Each of the 6 films that contain zinc below is given with its minimum direct gap, ionisation energy and electron affinity. These were calculated with sX-LDA in VASP 6.6.1. The geometries come from an earlier relaxation with PBEsol.

```
crystal                crystal structure                     film  minimum direct gap (eV)  ionisation energy (eV)  electron affinity (eV)
Zn7Al7P5S7N2(11-20)                    –   13 Å, N at the surface                     2.33                    5.91                    3.60
Zn7Al7Sb2P5S7(11-20)                   –  13 Å, Sb at the surface                     2.01                    6.01                    4.13
ZnSnF6(10-10)                        R-3                    7.6 Å                     4.33                   10.76                    6.43
ZnAlPS(11-20)                          –   13 Å, P at the surface                     2.38                    6.34                    4.17
Zn7Al7As2P5S7(11-20)                   –  13 Å, As at the surface                     2.36                    6.33                    4.18
ZnBe3Cd2Te3Se3(10-10)               P31m                   12.2 Å                     2.39                    6.05                    3.66
```

Where the ionisation energy is higher, the electron affinity is mostly larger as well. One exception is ZnAlPS(11-20) against Zn7Al7As2P5S7(11-20). ZnAlPS(11-20) has the higher ionisation energy (6.34 eV against 6.33 eV), but its electron affinity is smaller: 4.17 eV against 4.18 eV. At 6.43 eV, the electron affinity of ZnSnF6(10-10) is the largest here. The electron affinity of Zn7Al7P5S7N2(11-20), 3.60 eV, is the smallest.